# Table of crystals that contain niobium with Poisson's ratio, elastic constant C33 and elastic constant C44

The table holds 11 crystals that contain niobium. It lists their Poisson's ratio, elastic constant C33 and elastic constant C44. UPET was used to compute these with PET-MAD-S 1.6.

\begin{tabular}{lrrrr}
\hline
crystal & structure & Poisson's ratio & C33 (GPa) & C44 (GPa) \\
\hline
NbVCN & P3m1 & 0.2349 & 625 & 139.7 \\
Nb2V3C5 & I4/mmm & 0.2509 & 564 & 109.2 \\
ZrHf2NbN4 & P-6m2 & 0.1933 & 536 & 156.9 \\
HfNbN2 & P6\_3/mmc & 0.2782 & 430 & 154.9 \\
NbVN2 & P3m1 & 0.4202 & 345 & 26.3 \\
NbCuPtRu & P4mm & 0.3984 & 331 & 78.2 \\
ZrHf3Nb2N6 & P3m1 & 0.2852 & 327 & 168.5 \\
NbAs & I4\_1md & 0.2656 & 198 & 91.5 \\
NbAl5 & P-3m1 & 0.4047 & 173 & 14.0 \\
NbBi & I4\_1md & 0.2774 & 161 & 57.4 \\
Ta3Nb & P4/mmm & 0.3928 & 155 & 40.3 \\
\hline
\end{tabular}

- The Poisson's ratio mostly falls as the elastic constant C44 grows. A few crystals may break this pattern.
- Compare ZrHf3Nb2N6 with Nb2V3C5. The elastic constant C44 is higher for ZrHf3Nb2N6, at 168.5 GPa against 109.2 GPa. The Poisson's ratio of ZrHf3Nb2N6, 0.2852, is nevertheless higher than that of Nb2V3C5, 0.2509.
- Another exception follows from HfNbN2 and NbAs. For HfNbN2, the elastic constant C44 is 154.9 GPa. For NbAs, it is 91.5 GPa. So HfNbN2 has the higher elastic constant C44. The Poisson's ratio of HfNbN2, however, is higher: 0.2782 against 0.2656.